For this exercise, the density and transverse speed of sound of 10 crystals that contain germanium were calculated with PBEsol, using VASP, and collected in the table below. Unlike the other columns, the mean atomic mass was not calculated but taken from the chemical formula.

| crystal | structure | mean atomic mass (u) | density (g/cm³) | transverse speed of sound (km/s) |
|---|---|---|---|---|
| CsGeI3 | cubic perovskite | 117 | 4.81 | 1.63 |
| NbCoGe | half-Heusler | 75 | 8.31 | 3.57 |
| TiGeN2O | Cc | 33 | 3.55 | 3.27 |
| NbRhGe | half-Heusler | 89 | 8.65 | 2.94 |
| Ni4Si3Ge | R3 | 49 | 7.04 | 2.60 |
| CoGe | P2_13 | 66 | 9.17 | 3.10 |
| SiGe5N8 | I-4 | 36 | 5.43 | 4.45 |
| TlGeI3 | cubic perovskite | 132 | 5.82 | 1.45 |
| Si5Ge2C | P-42m | 37 | 3.50 | 4.34 |
| ZrGeO4 | P4/nbm | 38 | 6.14 | 3.56 |

On the whole, the transverse speed of sound was lower where the mean atomic mass was higher. For NbCoGe compared with TiGeN2O, the tendency was reversed. The mean atomic mass was 75 u against 33 u, while the transverse speed of sound was 3.57 km/s against 3.27 km/s, so NbCoGe had the higher mean atomic mass and still the higher transverse speed of sound.